### Table: density and volume per atom, crystals of space group P3m1

Calculated density and volume per atom for 9 crystals of space group P3m1 (PET-OMat-S, UPET 0.3.1). Mean atomic masses were taken from the formulae and are not outputs of the runs.

| crystal | density (g/cm³) | volume per atom (Å³) | mean atomic mass (u) |
|---|---|---|---|
| Ga2InBP4 | 4.083 | 19.773 | 49 |
| Si5GeSn2 | 3.833 | 24.396 | 56 |
| Mg3HgTe2S2 | 4.238 | 29.038 | 74 |
| Zr2Hf2CN3 | 10.114 | 12.180 | 74 |
| AlIn3As3N | 5.181 | 24.446 | 76 |
| CeZnAgAs2 | 6.856 | 22.439 | 93 |
| InNi3AuBi | 12.027 | 16.035 | 116 |
| PtRh2Ru3 | 13.721 | 14.202 | 117 |
| CoIrRu | 14.774 | 13.196 | 117 |

Most crystals with a higher density have a smaller volume per atom, but the trend is not strict. Against the trend, Mg3HgTe2S2 has a volume per atom of 29.038 Å³, larger than the 24.396 Å³ of Si5GeSn2, even though its density of 4.238 g/cm³ is higher than the 3.833 g/cm³ of Si5GeSn2. Mean atomic mass: 74 u for Mg3HgTe2S2, 56 u for Si5GeSn2. The heavier atoms of Mg3HgTe2S2 outweigh its larger volume per atom, which makes it the denser crystal. Mg3HgTe2S2 has the largest volume per atom, at 29.038 Å³. Zr2Hf2CN3 has the smallest, at 12.180 Å³.